# Computed density of states near the Fermi level and Fermi velocity, crystals of four elements

Entries: 8 crystals of four elements. Columns: density of states near the Fermi level and Fermi velocity, as calculated with rev-vdW-DF2 in CP2K 2026.2. Relaxation was done separately, with PBE, ahead of these calculations. Unlike the other columns, the mean atomic mass needs no calculation: the formula fixes it. Calculations like these leave open whether each crystal can be made. A few have never existed outside of paper.

```
crystal           DOS within 0.2 eV of the Fermi level (states/eV per atom)  mean atomic mass (u)  mean Fermi velocity (×10⁵ m/s)
InAuPtSn (F-43m)                                                        0.5                 156.4                           8.524
HfVCN (R3m)                                                             0.5                  63.9                           3.881
HfNbCN (P4/mmm)                                                         0.4                  74.4                           7.680
HfTiCN (R3m)                                                            0.3                  63.1                           6.356
CuAuPtSn (F-43m)                                                        0.4                 143.6                           8.352
TiNbAlRu (F-43m)                                                        1.3                  67.2                           2.450
ZrHfCN (R3m)                                                            0.2                  73.9                           8.407
TiNbCN (P4/mmm)                                                         0.4                  41.7                           7.049
```

In most cases a higher Fermi velocity comes with a higher mean atomic mass. The comparison between TiNbCN and TiNbAlRu breaks the pattern. The Fermi velocity is 7.049 ×10⁵ m/s for TiNbCN and 2.450 ×10⁵ m/s for TiNbAlRu, but the mean atomic mass of TiNbCN, 41.7 u, is lower than the 67.2 u found for TiNbAlRu. The 3 crystals that contain titanium have a mean Fermi velocity of 5.285 ×10⁵ m/s. The others average 7.369 ×10⁵ m/s.